**Band gaps of crystals of space group C2**

This table holds calculated band gaps for 12 crystals of space group C2. The method was LAK, run in VASP. Structural relaxation was done first, with LDA, not with the method used for the values here. The mean atomic mass is not a calculated result. It follows directly from the formula.

\begin{tabular}{lrr}
\hline
crystal & band gap (eV) & mean atomic mass (u) \\
\hline
Si3GeO8 & 5.64 & 23.74 \\
Si3Ge3N8 & 4.21 & 29.59 \\
V2ZnCdO7 & 2.81 & 35.61 \\
HfSi2Ge3N8 & 2.83 & 40.33 \\
LaScNb2O8 & 3.89 & 41.47 \\
BaSr2Co3O6 & 0.00 & 48.78 \\
LaScTaNbO8 & 3.98 & 48.81 \\
BaSr2Zn3O6 & 3.04 & 50.39 \\
Hf2SiGe3N8 & 3.67 & 51.07 \\
Hf3Ge3N8 & 2.40 & 61.82 \\
W2MoSi3Ge3 & 0.00 & 85.09 \\
W2MoSiGe5 & 0.00 & 94.98 \\
\hline
\end{tabular}

Here mean atomic mass and band gap mostly move in opposite directions. A higher mean atomic mass usually comes with a smaller band gap. Compare LaScTaNbO8 and V2ZnCdO7. LaScTaNbO8 has the higher mean atomic mass, 48.81 u against 35.61 u. But its band gap, 3.98 eV, is larger than the 2.81 eV of V2ZnCdO7. Hf2SiGe3N8 and BaSr2Co3O6 also break the pattern. Hf2SiGe3N8 has the higher mean atomic mass, at 51.07 u against 48.78 u. Yet its band gap is larger: 3.67 eV against 0.00 eV.